**Table of density of states near the Fermi level and substitution energy for carbon-doped crystals**

The table lists the density of states near the Fermi level and substitution energy of 8 carbon-doped crystals, all calculated with LDA in VASP.

```
crystal   crystal structure                     defect  DOS within 0.4 eV of the Fermi level (states/eV per atom)  substitution energy (eV)
Nb3B2                P4/mbm  C-doped, cell of 30 atoms                                                       0.30                      0.89
TaWMo3P5               P3m1  C-doped, cell of 40 atoms                                                       0.39                      2.07
GdCo3B2              P6/mmm  C-doped, cell of 36 atoms                                                       0.52                      0.88
WMo3N4                P-6m2  C-doped, cell of 32 atoms                                                       0.38                      0.97
TiMoN2                P-6m2  C-doped, cell of 36 atoms                                                       0.36                      1.98
HfTaN2                P-6m2  C-doped, cell of 36 atoms                                                       0.33                      1.97
MoP                 WC type  C-doped, cell of 36 atoms                                                       0.40                      2.41
MoN                  P6_3mc  C-doped, cell of 32 atoms                                                       0.42                      1.62
```

Of the crystals in the table, C-doped GdCo3B2 had the highest density of states near the Fermi level, at 0.52 states/eV per atom, and C-doped Nb3B2 the lowest, at 0.30 states/eV per atom. The density of states near the Fermi level and the substitution energy appeared unrelated across the table.

Energies of the defects, all neutral, were given for atoms exchanged with the pure elements.